For 7 crystals of space group I422 that contain gold, the elastic constant C44, lattice parameter a and elastic constant C33 were calculated with MACE-MPA-0 using MACE and are given below.

```
crystal  C44 (GPa)   a (Å)  C33 (GPa)
Zr4CoAu         28  6.6999      189.6
In4CuAu          9  6.9145       89.9
CoAuPb4         10  7.1613       87.5
AuRhBi4          6  7.1332       84.8
NiAuPb4         12  7.2207       79.2
AgAuPb4         11  7.4263       62.6
Na4MgAu          7  7.9808       39.1
```

Crystals with a higher elastic constant C33 tend to have a smaller lattice parameter a. Compared with AuRhBi4, CoAuPb4 has a higher elastic constant C33, 87.5 GPa against 84.8 GPa, and nevertheless a larger lattice parameter a, 7.1613 Å against 7.1332 Å. Among these crystals, the lattice parameter a of Na4MgAu is largest, at 7.9808 Å. That of Zr4CoAu is smallest, at 6.6999 Å.